Computed basal-plane Drude plasma energy and product of resistivity and mean free path for crystals of space group R-3m that contain palladium

Using the unnamed code at the r2SCAN level, we calculated the basal-plane Drude plasma energy and product of resistivity and mean free path of 6 crystals of space group R-3m that contain palladium. The table summarizes the results.

```
crystal   basal-plane Drude plasma energy (eV)  resistivity × mean free path (×10⁻¹⁶ Ω m²)
PdIrO2                                     3.7                                        26.3
PdRhO2                                     4.1                                        25.9
CoPdO2                                     4.6                                        23.2
Hf2Al3Pd                                   3.6                                        14.7
PdRuO2                                     5.4                                         9.6
Pd                                         6.7                                         4.8
```

At the extremes of product of resistivity and mean free path lie PdIrO2, with 26.3 ×10⁻¹⁶ Ω m², and Pd, with 4.8 ×10⁻¹⁶ Ω m². In most cases, the basal-plane Drude plasma energy is lower where the product of resistivity and mean free path is larger. The trend does not hold for PdRhO2 and Hf2Al3Pd. Although the product of resistivity and mean free path of PdRhO2 is larger (25.9 ×10⁻¹⁶ Ω m² versus 14.7 ×10⁻¹⁶ Ω m²), its basal-plane Drude plasma energy, 4.1 eV, is higher than that of Hf2Al3Pd, 3.6 eV.